# Results for crystals that contain magnesium: band gaps

The table below contains 20 crystals that contain magnesium, together with their band gaps as calculated in Quantum ESPRESSO 7.5 with PBE+U. The geometries used here come from a relaxation carried out beforehand with PBE. The mean atomic mass is given by the formula of each crystal and does not come from the calculations.

\begin{tabular}{lrrr}
\hline
crystal & structure & band gap (eV) & mean atomic mass (u) \\
\hline
MgSiO3 & R32 & 4.9 & 20.08 \\
MgO & rock salt & 4.5 & 20.15 \\
MgZnAl4O8 & F-43m & 4.5 & 23.26 \\
MgHf2ZnO6 & R3 & 4.2 & 54.27 \\
MgZnSi2O6 & R3 & 4.1 & 24.18 \\
Mg2SiO4 & I4/mmm & 3.6 & 20.10 \\
YMg2NbO6 & Cc & 3.5 & 32.64 \\
MgZnW2O8 & P2 & 3.1 & 48.78 \\
Mg3Zn2O5 & C2/m & 2.8 & 28.37 \\
YMg2VO6 & Cc & 2.3 & 28.45 \\
K2MgZrO4 & F-43m & 2.0 & 32.22 \\
MgZnO2 & R3m & 1.8 & 30.42 \\
Mg2ZnGeO4 & R3m & 1.8 & 31.33 \\
Mg2ZnCdO4 & R3m & 1.5 & 36.30 \\
MgZnIn4O8 & F-43m & 1.5 & 48.35 \\
MgZn3O4 & Pm-3m & 1.3 & 35.56 \\
MgZnCd2Te4 & Cm & 1.0 & 103.11 \\
MgZn3HgS5 & R3m & 0.9 & 58.13 \\
MgCoO2 & R3m & 0.9 & 28.81 \\
MgZn3HgTe5 & R3m & 0.4 & 105.90 \\
\hline
\end{tabular}

As a general tendency, the band gap is smaller where the mean atomic mass is higher. An exception is found in MgHf2ZnO6 and MgCoO2: although the mean atomic mass of MgHf2ZnO6 is higher (54.27 u against 28.81 u), its band gap is larger than that of MgCoO2 (4.2 eV against 0.9 eV).

The tendency is also not followed by MgZnW2O8 relative to MgZnO2. At 48.78 u, the mean atomic mass of MgZnW2O8 is higher than that of MgZnO2 (30.42 u), whereas the band gap of MgZnW2O8, at 3.1 eV, is larger than that of MgZnO2, at 1.8 eV. Although the mean atomic mass of Mg3Zn2O5 (28.37 u) is close to that of MgCoO2 (28.81 u), their band gap differs clearly: 2.8 eV against 0.9 eV.